The table below lists the volumes per atom of 11 crystals that contain magnesium, calculated with PBEsol in SIESTA. The column for mean atomic mass requires no calculation, since it is determined by the chemical formula.

| crystal | structure | mean atomic mass (u) | volume per atom (Å³) |
|---|---|---|---|
| MgZnCdHgTe4 | Aem2 | 114 | 32.833 |
| MgHgPb2As4 | I-4 | 117 | 30.044 |
| Mg4Te2SeS | Cm | 58 | 29.102 |
| Mg3SbAs | Pmm2 | 54 | 26.699 |
| La2Mg3Cd5 | Amm2 | 91 | 25.027 |
| MgZn2 | P6_3/mmc | 52 | 15.339 |
| Mg2As2O7 | C2/m | 28 | 12.072 |
| MgZnO2 | Cm | 30 | 11.927 |
| MgCdO2 | P4/mmm | 42 | 11.647 |
| MgZn2O3 | P-3m1 | 34 | 9.627 |
| Mg4ZnO5 | I4/m | 24 | 9.530 |

Among the entries, MgZnCdHgTe4 has the largest volume per atom, at 32.833 Å³, and Mg4ZnO5 has the smallest volume per atom, at 9.530 Å³. The data suggest that mean atomic mass and volume per atom are linked, in the sense that a larger volume per atom is mostly found together with a higher mean atomic mass. Against this tendency, MgCdO2 has a higher mean atomic mass than Mg2As2O7 (42 u and 28 u) but a smaller volume per atom (11.647 Å³ and 12.072 Å³). Separating out the 5 crystals that contain oxygen gives a mean volume per atom of 10.961 Å³ for this subset and 26.507 Å³ for the others.